Films that contain chlorine: calculated band gap, ionisation energy and surface energy

The following table summarises the band gap, ionisation energy and surface energy of 14 films that contain chlorine, each calculated with r2SCAN as implemented in the unnamed code.

```
crystal             crystal structure    film  band gap (eV)  ionisation energy (eV)  surface energy (J/m²)
ThCl4(110)                   I4_1/amd  14.9 Å           4.08                     8.5                   0.30
Na3Ag2Cl5(010)                   Immm  11.0 Å           2.78                     5.6                   0.20
AgCl(110)                   rock salt  21.2 Å           1.48                     5.8                   0.41
SrCl2(110)                   fluorite   7.3 Å           5.10                     6.3                   0.35
LiAgCl2(10-10)                   R-3m   5.4 Å           2.90                     6.3                   0.28
NaLi2Sc3N3Cl3(010)                 Cm   5.0 Å           2.50                     5.0                   1.00
CdHClO(11-20)                  P6_3mc   9.1 Å           3.51                     7.3                   0.48
CuCl(110)                 zinc blende   7.5 Å           1.96                     5.4                   0.08
LiCuBrCl(11-20)                  P3m1   9.7 Å           2.50                     5.3                   0.12
InCl(001)                        Cmcm  11.3 Å           2.00                     5.2                   0.15
NaLiCl2(11-20)                   R-3m   9.4 Å           5.45                     6.7                   0.36
KCl(110)                    rock salt   6.8 Å           4.91                     5.9                   0.31
Li2HCl(10-10)                    R-3m   6.7 Å           3.73                     5.1                   0.41
BaSrBiCl(110)                  P4/mmm   9.9 Å           0.75                     3.3                   0.26
```

Looking down the table, one sees that the band gap mostly follows the ionisation energy: crystals with a higher ionisation energy usually have a larger band gap. A comparison of AgCl(110) with Li2HCl(10-10) runs against this tendency: AgCl(110) has a higher ionisation energy (5.8 eV against 5.1 eV), and yet its band gap, 1.48 eV, is smaller than the 3.73 eV of Li2HCl(10-10). AgCl(110) and KCl(110) have nearly the same ionisation energy (5.8 eV and 5.9 eV), but their band gap differs clearly: 1.48 eV for AgCl(110) and 4.91 eV for KCl(110). The band gap ranges from 0.75 eV for BaSrBiCl(110) to 5.45 eV for NaLiCl2(11-20).